Calculations with revPBE, carried out in SIESTA 5.4.2, yielded the work function and density of states near the Fermi level of the 17 films with (110) faces shown in the table. Relaxation of the crystal structures had been carried out with PBEsol before these calculations.

```json
[
  {"crystal": "ZrTi2N2O(110)", "crystal structure": "I4mm", "film": "4.4 Å", "work function (eV)": 1.727, "DOS within 0.2 eV of the Fermi level (states/eV per atom)": 0.54},
  {"crystal": "Sr3Zn4Sb4(110)", "crystal structure": "Immm", "film": "6.6 Å", "work function (eV)": 2.520, "DOS within 0.2 eV of the Fermi level (states/eV per atom)": 0.29},
  {"crystal": "GaB2N3(110)", "crystal structure": "–", "film": "8 Å, Ga at the surface", "work function (eV)": 2.717, "DOS within 0.2 eV of the Fermi level (states/eV per atom)": 0.20},
  {"crystal": "YZnPt(110)", "crystal structure": "I4mm", "film": "9.9 Å", "work function (eV)": 2.835, "DOS within 0.2 eV of the Fermi level (states/eV per atom)": 0.44},
  {"crystal": "Ti2VC2N(110)", "crystal structure": "I4mm", "film": "4.2 Å", "work function (eV)": 3.207, "DOS within 0.2 eV of the Fermi level (states/eV per atom)": 0.47},
  {"crystal": "Mg2ZnPd(110)", "crystal structure": "P4/mmm", "film": "9.1 Å", "work function (eV)": 3.406, "DOS within 0.2 eV of the Fermi level (states/eV per atom)": 0.37},
  {"crystal": "TiTaC2(110)", "crystal structure": "P4/mmm", "film": "8.8 Å", "work function (eV)": 3.455, "DOS within 0.2 eV of the Fermi level (states/eV per atom)": 0.24},
  {"crystal": "ScBi(110)", "crystal structure": "rock salt", "film": "8.4 Å", "work function (eV)": 3.645, "DOS within 0.2 eV of the Fermi level (states/eV per atom)": 0.39},
  {"crystal": "TiGa(110)", "crystal structure": "P4/mmm", "film": "15.7 Å", "work function (eV)": 3.657, "DOS within 0.2 eV of the Fermi level (states/eV per atom)": 0.85},
  {"crystal": "Mn2ZnAl(110)", "crystal structure": "P4/mmm", "film": "7.7 Å", "work function (eV)": 3.969, "DOS within 0.2 eV of the Fermi level (states/eV per atom)": 0.84},
  {"crystal": "W6Mo(110)", "crystal structure": "C2/m", "film": "8.6 Å", "work function (eV)": 4.124, "DOS within 0.2 eV of the Fermi level (states/eV per atom)": 0.77},
  {"crystal": "Si2GeC(110)", "crystal structure": "Pmn2_1", "film": "9.2 Å", "work function (eV)": 4.142, "DOS within 0.2 eV of the Fermi level (states/eV per atom)": 0.23},
  {"crystal": "TiAl2Co2(110)", "crystal structure": "I4mm", "film": "7.9 Å", "work function (eV)": 4.152, "DOS within 0.2 eV of the Fermi level (states/eV per atom)": 0.85},
  {"crystal": "MnNi(110)", "crystal structure": "CsCl type", "film": "12.2 Å", "work function (eV)": 4.274, "DOS within 0.2 eV of the Fermi level (states/eV per atom)": 0.59},
  {"crystal": "NiSi2(110)", "crystal structure": "fluorite", "film": "15.2 Å", "work function (eV)": 4.451, "DOS within 0.2 eV of the Fermi level (states/eV per atom)": 0.27},
  {"crystal": "NiPtSi2(110)", "crystal structure": "P4mm", "film": "4.6 Å", "work function (eV)": 4.665, "DOS within 0.2 eV of the Fermi level (states/eV per atom)": 0.23},
  {"crystal": "CoCuPt2(110)", "crystal structure": "Pmmm", "film": "6.5 Å", "work function (eV)": 4.909, "DOS within 0.2 eV of the Fermi level (states/eV per atom)": 1.01}
]
```

- With 1.01 states/eV per atom, the density of states near the Fermi level of CoCuPt2(110) is the highest in the table. That of GaB2N3(110), 0.20 states/eV per atom, is the lowest.
- No consistent connection is found here between density of states near the Fermi level and work function.
- Averaged over the 3 crystals that contain silicon, the density of states near the Fermi level is 0.24 states/eV per atom, compared with 0.56 states/eV per atom for the rest of the table.